This table lists the Poisson's ratio and lattice parameter a of 11 crystals of space group Im-3m. We calculate all values with r2SCAN in the unnamed plane-wave code.

| crystal | Poisson's ratio | a (Å) |
|---|---|---|
| AlGa3Co4 | 0.2920 | 5.677 |
| La4Mg3Zn | 0.2480 | 7.834 |
| Sc4Al3Cu | 0.2652 | 6.709 |
| Y4InCu3 | 0.2640 | 7.122 |
| Li4Mg3Bi | 0.2150 | 6.871 |
| WMo3O12 | 0.2733 | 7.583 |
| Al4Co3Ru | 0.2175 | 5.742 |
| Al3GaCo4 | 0.2400 | 5.656 |
| Sc4AlRu3 | 0.3022 | 6.473 |
| YSc3Cu4 | 0.2881 | 6.592 |
| Sc4Al3Ru | 0.2425 | 6.656 |

- Sc4AlRu3 has the highest Poisson's ratio in the table, at 0.3022, and Li4Mg3Bi has the lowest, at 0.2150.
- Across these crystals, the lattice parameter a and the Poisson's ratio do not relate in any obvious pattern.
- The lattice parameter a hardly separates AlGa3Co4 (5.677 Å) from Al4Co3Ru (5.742 Å), yet their Poisson's ratios differ clearly, at 0.2920 and 0.2175.